Computed formation energy and volume per atom of crystals that contain lead

For 12 crystals that contain lead, formation energy and volume per atom were calculated with PET-OMAD-S in UPET 0.3.1 and are given in the table. Mean atomic masses were taken from the formulas and were not a result of the calculations.

```
crystal	structure	mean atomic mass (u)	formation energy (eV/atom)	volume per atom (Å³)
Li7Pb2	Cmmm	51	-0.35	18.1
Li2SnPb	P4/mmm	85	-0.32	20.6
Si7Pb	Cm	50	0.18	22.0
ZnCu2PbSe4	I-4	89	-0.29	23.3
Si3Ge4Pb	P-43m	73	0.14	23.4
Si3Ge4Pb	P3m1	73	0.16	23.5
ZnSnPb3S5	I4mm	97	-0.49	23.9
Pb7SeS6	C2/m	123	-0.55	26.1
BaGe2Pb	C2/m	122	-0.30	27.4
SnPb4Se5	R-3m	134	-0.51	28.0
Zn2PbTe2Se	Imm2	112	-0.33	31.1
Li2SnPbTe4	I-4	106	-0.42	35.3
```

- In formation energy, the table spanned −0.55 eV/atom (Pb7SeS6) to 0.18 eV/atom (Si7Pb).
- A tendency showed between formation energy and mean atomic mass: as one rose, the other mostly fell.
- Against this tendency, ZnCu2PbSe4 had a higher formation energy than Li7Pb2 (−0.29 eV/atom and −0.35 eV/atom) but a higher mean atomic mass (89 u and 51 u).
- A mean formation energy of 0.16 eV/atom was found for the 3 crystals that contain silicon, and of −0.40 eV/atom for the others.